Below are longitudinal speed of sound, band gap and electronic permittivity for 9 crystals of space group R32 that contain oxygen. The values come from PBE calculations run in VASP.

```
crystal    longitudinal speed of sound (km/s)  band gap (eV)  electronic relative permittivity
MgSiO3                                    9.9            4.8                             3.264
ScGaO3                                    7.7            3.6                             4.662
YAlO3                                     7.6            4.1                             3.928
ScInO3                                    6.8            2.8                             4.772
AlIn2BO6                                  6.3            2.1                             3.924
BaSc2B2O7                                 5.7            4.2                             2.766
ZrCdO3                                    5.5            2.4                             5.004
GeO2                                      4.5            3.1                             2.475
SnO2                                      3.1            2.0                             2.652
```

The longitudinal speed of sound ranges from 3.1 km/s for SnO2 to 9.9 km/s for MgSiO3. Crystals with a larger band gap mostly have a higher longitudinal speed of sound as well. Against the trend, GeO2 has a larger band gap than AlIn2BO6, 3.1 eV against 2.1 eV, and a longitudinal speed of sound that is lower, 4.5 km/s against 6.3 km/s. Also against the tendency: BaSc2B2O7 has a larger band gap than ScGaO3 (4.2 eV and 3.6 eV), while its longitudinal speed of sound is lower (5.7 km/s and 7.7 km/s).